Calculated distance to the site's neighbours and maximum gap near the Fermi level for 16 hafnium-doped crystals are given in the table. The calculations used HSE06 as implemented in the unnamed plane-wave code.

```
crystal      crystal structure                      defect  mean distance to neighbours (Å)  max. gap near the Fermi level (eV)
InAs               zinc blende  Hf-doped, cell of 54 atoms                            2.612                               0.522
YP5                     P2_1/m  Hf-doped, cell of 36 atoms                            2.826                               0.638
Cu2ZnSnSe4               I-42m  Hf-doped, cell of 40 atoms                            2.535                               0.985
Sc2Se3                     R-3  Hf-doped, cell of 40 atoms                            2.700                               1.121
ZnCuAgSnSe4                I-4  Hf-doped, cell of 32 atoms                            2.533                               1.168
MgBi2O6               P4_2/mnm  Hf-doped, cell of 36 atoms                            2.083                               1.372
Cu2ZnSnS4                I-42m  Hf-doped, cell of 32 atoms                            2.407                               1.503
CaTa4O11                P6_322  Hf-doped, cell of 32 atoms                            2.073                               3.016
Y3TaO7                    Cmcm  Hf-doped, cell of 44 atoms                            2.306                               3.293
YVO4                    I4_1/a  Hf-doped, cell of 24 atoms                            1.968                               3.397
ScVO4                 I4_1/amd  Hf-doped, cell of 48 atoms                            1.929                               3.717
Ga2O3                     C2/m  Hf-doped, cell of 30 atoms                            2.091                               3.834
TiO2                      Pnma  Hf-doped, cell of 24 atoms                            2.063                               4.214
ZnWO4                     P2/c  Hf-doped, cell of 24 atoms                            2.088                               4.373
Zr3TiO8                  P-43m  Hf-doped, cell of 48 atoms                            1.994                               5.264
CaF2                  fluorite  Hf-doped, cell of 24 atoms                            2.347                               8.009
```

Of the crystals listed, Hf-doped YP5 has the largest distance to the site's neighbours, at 2.826 Å, while Hf-doped ScVO4 has the smallest, at 1.929 Å. On the whole, the distance to the site's neighbours runs against the maximum gap near the Fermi level: where the maximum gap near the Fermi level is larger, the distance to the site's neighbours is usually smaller. One departure from the trend: Hf-doped CaF2 has a larger maximum gap near the Fermi level than Hf-doped YVO4 (8.009 eV versus 3.397 eV), while its distance to the site's neighbours is larger (2.347 Å versus 1.968 Å). A comparison of Hf-doped Y3TaO7 with Hf-doped MgBi2O6 also runs against the trend. With 3.293 eV against 1.372 eV, Hf-doped Y3TaO7 has the larger maximum gap near the Fermi level, but its distance to the site's neighbours of 2.306 Å is larger than that of Hf-doped MgBi2O6, which is 2.083 Å. A mean distance to the site's neighbours of 2.066 Å is found for the 9 crystals that contain oxygen, compared with 2.566 Å for the remainder.